# Calculated mean nearest-neighbour distances of crystals of space group Cm

The table lists the mean nearest-neighbour distances of 11 crystals of space group Cm, calculated with PET-MAD-S 1.6+D3(BJ) in UPET 0.3.1. The mean atomic mass is not a calculated result but follows directly from the chemical formula.

| crystal | mean atomic mass (u) | mean nearest-neighbour distance (Å) |
|---|---|---|
| Si3GeC4 | 25.62 | 1.89 |
| Al4SbAs2P | 51.31 | 2.43 |
| ZnCdO2 | 52.45 | 2.01 |
| W3MoS8 | 75.33 | 2.40 |
| Ga3In3Sb2P4 | 76.75 | 2.45 |
| AlGa4Sb3AsP | 77.71 | 2.49 |
| MoTeS | 85.20 | 2.50 |
| Cd3Br5Cl | 85.80 | 2.72 |
| W4Se5O3 | 98.18 | 2.24 |
| GaIn5Sb4P2 | 99.40 | 2.61 |
| BiSbTe3 | 142.71 | 3.04 |

Mean nearest-neighbour distance and mean atomic mass broadly go together in this set, with a larger mean nearest-neighbour distance usually matched by a higher mean atomic mass. Ga3In3Sb2P4 and W4Se5O3 run against this tendency. The mean nearest-neighbour distance of Ga3In3Sb2P4 is larger (2.45 Å against 2.24 Å), yet its mean atomic mass is lower (76.75 u against 98.18 u). In terms of mean nearest-neighbour distance, BiSbTe3 (3.04 Å) and Si3GeC4 (1.89 Å) mark the two ends of the range.